### Table of band gaps for crystals that contain lead

We calculated the band gaps of 18 crystals that contain lead. The method was HSEsol, and the program was VASP. The crystal structures were relaxed beforehand with PBEsol. The mean atomic mass needs no calculation. The formula fixes it.

| crystal | structure | mean atomic mass (u) | band gap (eV) |
|---|---|---|---|
| PbTe | CsCl type | 167.4 | 0.000 |
| Pb3Te2Se | P-3m1 | 159.3 | 0.876 |
| Pb2TeS | R3m | 143.5 | 1.013 |
| PbSb2Te4 | I-4m2 | 137.3 | 0.000 |
| Cu2SnPbTe4 | I-4 | 120.4 | 0.000 |
| Pb3SO2 | P-3m1 | 114.3 | 0.000 |
| CdPb2SeS2 | P3m1 | 111.7 | 1.018 |
| PbBiClO2 | Cmcm | 96.7 | 2.872 |
| MgSnPb3S5 | I4mm | 92.5 | 0.715 |
| ZrPb4O6 | R-3c | 92.4 | 2.269 |
| TaPb2BiO6 | Amm2 | 90.0 | 2.346 |
| Ta2Pb2O7 | Fd-3m | 80.8 | 2.498 |
| BaPbO3 | I4/mcm | 78.5 | 0.442 |
| TiSnPb2O6 | P4mm | 67.7 | 2.902 |
| BaTi2PbO6 | I4mm | 53.6 | 3.132 |
| CaZr2PbO6 | Amm2 | 52.6 | 4.313 |
| ZrAl2PbO6 | P4/mmm | 44.8 | 2.947 |
| Si4GePbN8 | Pm | 36.0 | 2.810 |

The band gap averages 3.176 eV over the 3 crystals that contain zirconium. Over the other crystals it averages 1.375 eV. As a rule, the band gap is smaller where the mean atomic mass is higher. The rule does not always hold. Compare PbBiClO2 and BaPbO3: mean atomic mass 96.7 u and 78.5 u, band gap 2.872 eV and 0.442 eV. Here the crystal with the higher mean atomic mass has the larger band gap, against the trend. A further case does not fit either. For Pb3Te2Se the mean atomic mass is 159.3 u, and for Pb3SO2 it is 114.3 u. The mean atomic mass of Pb3Te2Se is therefore higher. Its band gap, however, is larger: 0.876 eV for Pb3Te2Se and 0.000 eV for Pb3SO2.